## Crystals that contain nitrogen: density, density of states near the Fermi level and formation energy

VASP was used with r2SCAN to calculate density, density of states near the Fermi level and formation energy. The calculations cover 7 crystals that contain nitrogen. The table below gives the results.

```
crystal,structure,density (g/cm³),DOS within 0.2 eV of the Fermi level (states/eV per atom),formation energy (eV/atom)
Al4SbAsN2,P-42m,4.2,0.2,-0.57
TiN,WC type,5.2,0.4,-1.64
HfTi3N2,Amm2,7.4,0.4,-1.44
HfMo2CN2,P3m1,10.6,0.5,-0.65
AlIn2AsN2,I-4m2,5.9,0.1,-0.40
Zr4TiN5,R-3m,6.9,0.3,-1.96
HfVN2,R-3m,10.5,0.5,-1.57
```

- The density ranges from 4.2 g/cm³ for Al4SbAsN2 to 10.6 g/cm³ for HfMo2CN2.
- In this table, a higher density of states near the Fermi level tends to go with a higher density. The tendency has exceptions.
- TiN and Zr4TiN5 are an example of an exception. Although the density of states near the Fermi level of TiN is higher, at 0.4 states/eV per atom against 0.3 states/eV per atom, its density is lower, at 5.2 g/cm³ against 6.9 g/cm³.
- Of the crystals in the table, 3 contain hafnium. Their mean density is 9.5 g/cm³. For the rest the mean is 5.6 g/cm³.